### Distance to the site's neighbours, change in volume per atom and substitution energy of silicon-doped crystals

Given below are distance to the site's neighbours, change in volume per atom and substitution energy of 11 silicon-doped crystals, as calculated with PET-OMAD-S using UPET 0.3.1.

```
crystal     crystal structure                                                                defect  mean distance to neighbours (Å)  change in volume (%)  substitution energy (eV)
Ti4AlInC2               P-6m2                                            Si-doped, cell of 32 atoms                           2.9356                  -1.0                    -0.484
AlCuPt2                P4/mmm                                            Si-doped, cell of 32 atoms                           2.6688                  -0.2                     0.986
AlInCdO4                  R3m                                            Si-doped, cell of 28 atoms                           1.7690                  -0.5                     1.002
InSb              zinc blende                                            Si-doped, cell of 32 atoms                           2.5928                  -1.5                     0.985
TiNbAlC                 P-6m2                                            Si-doped, cell of 32 atoms                           2.9307                  -0.7                    -0.216
Sc5InN6                  C2/m                                            Si-doped, cell of 24 atoms                           2.4575                   6.3                     6.395
Al3GaAs2N2                R3m                                            Si-doped, cell of 32 atoms                           2.3316                   4.7                     2.044
Sb                       R-3m  Si-doped, +1.5% biaxial strain in the (0001) plane, cell of 32 atoms                           2.9901                  -1.0                     0.791
TaNbAsP                  Imm2                                            Si-doped, cell of 36 atoms                           2.5737                  -0.2                     0.532
GaInAs2                   R3m                                            Si-doped, cell of 28 atoms                           2.4251                  -0.3                     0.835
In5As3P2                  R3m                                            Si-doped, cell of 30 atoms                           2.5683                   0.6                     1.342
```

A larger distance to the site's neighbours mostly goes with a lower substitution energy here. The trend is not followed by Si-doped Sc5InN6 and Si-doped AlInCdO4. The distance to the site's neighbours of Si-doped Sc5InN6 is larger (2.4575 Å, against 1.7690 Å for Si-doped AlInCdO4), while the substitution energy of Si-doped Sc5InN6, at 6.395 eV, is higher than the 1.002 eV of Si-doped AlInCdO4. Another exception is given by Si-doped AlCuPt2 and Si-doped TaNbAsP. The distance to the site's neighbours of Si-doped AlCuPt2 is larger, at 2.6688 Å against 2.5737 Å, but its substitution energy of 0.986 eV is higher than that of Si-doped TaNbAsP, which is 0.532 eV. The distance to the site's neighbours of Si-doped Sc5InN6 (2.4575 Å) is close to that of Si-doped GaInAs2 (2.4251 Å). Their substitution energy, however, is 6.395 eV and 0.835 eV respectively.

The defects carry no charge. Atoms are exchanged with the pure elements in the energies given.